**Volume per atom and density of elemental crystals**

This table brings together 15 elemental crystals and their volume per atom and density. The numbers come from PBE calculations run in the unnamed code.

```
crystal,volume per atom (Å³),density (g/cm³)
Pd (R-3m),15.4,11.50
Bi (Cmce),36.4,9.54
Mn (P6/mmm),10.8,8.46
Sn (I4/mmm),27.8,7.09
Cu (diamond),19.2,5.51
Se (P-3m1),25.6,5.12
Br (Pm-3n),26.5,5.01
Ti (I4/mmm),17.4,4.57
I (C2/c),49.1,4.29
Ba (diamond),56.5,4.04
I (diamond),61.1,3.45
S (P4/mmm),25.3,2.10
Rb (I4/mmm),88.4,1.61
H (bcc),3.0,0.56
H (Imma),3.4,0.49
```

- The density does not follow the volume per atom in any obvious way across this set of crystals.
- To find the density, divide the mean atomic mass by the volume per atom. Using u for mass and Å³ for volume, a factor of 1.6605 converts the result to g/cm³.
- No crystal here goes above the volume per atom of Rb, which is 88.4 Å³, or below that of H (bcc), which is 3.0 Å³.